### Change in volume per atom and distance to the site's neighbours across point defects in crystals that contain cadmium, as calculated

Using MACE-MPA-0+D3(BJ) as implemented in MACE 0.3.16, we computed the change in volume per atom and distance to the site's neighbours of 16 point defects in crystals that contain cadmium, and the table shows them side by side.

| crystal | crystal structure | defect | change in volume (%) | mean distance to neighbours (Å) |
|---|---|---|---|---|
| Cd2HgTe3 | I-4m2 | Bi-doped, cell of 30 atoms | 0.235 | 2.8304 |
| CdHg2Te3 | C2 | 16.7% Bi | -0.341 | 2.8110 |
| CdI2 | P3m1 | 16.7% Se | -4.026 | 2.7903 |
| Cd4Te3Se | P-43m | Sb-doped, cell of 32 atoms | 0.179 | 2.7552 |
| MgCdSe2 | I-42d | Sb-doped, cell of 32 atoms | 1.735 | 2.7160 |
| MgCdCl4 | C2/m | Sb-doped, cell of 36 atoms | 2.380 | 2.6891 |
| CdSnAs2 | I-42d | 25% In | 0.528 | 2.6621 |
| MgCd3Se2S2 | P3m1 | Au-doped, cell of 32 atoms | 0.094 | 2.5872 |
| Zn2CdSe3 | P3m1 | 25% Al | 1.412 | 2.4902 |
| Zn5CdSe3S3 | P3m1 | 20% Ga | 2.803 | 2.4843 |
| Zn3CdS4 | P-43m | In-doped, cell of 32 atoms | -0.402 | 2.4727 |
| Zn3CdSeS3 | Cm | 16.7% P | 0.680 | 2.3778 |
| ScInCdO4 | R3m | Zr-doped, cell of 28 atoms | 0.076 | 2.1800 |
| MgCd3O4 | P-43m | 8.33% Y | 1.065 | 2.1613 |
| ZnCdO2 | P3m1 | 11.1% Mg | -0.078 | 2.0145 |
| CdSiN2 | R3m | Cu-doped, cell of 28 atoms | -3.023 | 1.9942 |

Cu-doped CdSiN2 has the smallest distance to the site's neighbours in the set, 1.9942 Å, while that of Bi-doped Cd2HgTe3 is the largest, at 2.8304 Å. Knowing the change in volume per atom of a crystal here says little about its distance to the site's neighbours. Among the 3 crystals that contain oxygen, the mean distance to the site's neighbours is 2.1186 Å, compared with 2.5893 Å among the others.